Calculated band gaps for crystals of space group I-42d

Below are band gaps for 8 crystals of space group I-42d. They come from calculations with PBE, carried out in VASP. Before these calculations, all structures were relaxed with PBEsol. The mean atomic mass needs no calculation, since it follows from the formula of each crystal.

```
crystal	band gap (eV)	mean atomic mass (u)
InCuSe2	0.00	84
GeSnP2	0.00	63
GaAgSe2	0.29	84
ZnCdTe2	0.98	108
ScCuSe2	1.10	67
ZnGeP2	1.17	50
CuBS2	1.72	35
MgSiN2	3.50	20
```

In most pairs of crystals, the one with the larger band gap has the lower mean atomic mass. ZnCdTe2 and GeSnP2 go against this tendency. ZnCdTe2 has the larger band gap (0.98 eV against 0.00 eV), yet its mean atomic mass is higher (108 u against 63 u). For the 3 entries that contain selenium, the mean band gap is 0.46 eV. The remaining entries give 1.47 eV.